The formation energy, volume per atom and net spin moment per atom of crystals of space group Cmmm

For 10 crystals of space group Cmmm, the formation energy, volume per atom and net spin moment per atom come from calculations with PBE in VASP 6.6.1. The table collects them. The mean atomic mass is not a result of the calculations. It follows from the formula.

| crystal | formation energy (eV/atom) | mean atomic mass (u) | volume per atom (Å³) | net moment per atom (μB) |
|---|---|---|---|---|
| La3Co2Sn7 | −0.571 | 114 | 24.9 | 0.0 |
| YMg3ZnFe | −0.005 | 47 | 20.5 | 0.3 |
| TiCr6Sn6 | 0.165 | 82 | 17.9 | 0.0 |
| Ta3Fe2Rh | −0.204 | 126 | 15.1 | 0.5 |
| RuOs | 0.608 | 146 | 14.6 | 0.5 |
| Mn2Zn2N | 0.293 | 51 | 13.2 | 0.0 |
| Lu5Fe2C7 | −0.309 | 76 | 12.8 | 0.0 |
| Fe2Ni | 0.013 | 57 | 11.5 | 1.9 |
| Fe5Co3 | −0.031 | 57 | 11.5 | 2.3 |
| Zn5Fe8B4 | −0.063 | 48 | 10.4 | 0.5 |

The data give no clear trend between the net spin moment per atom and the formation energy.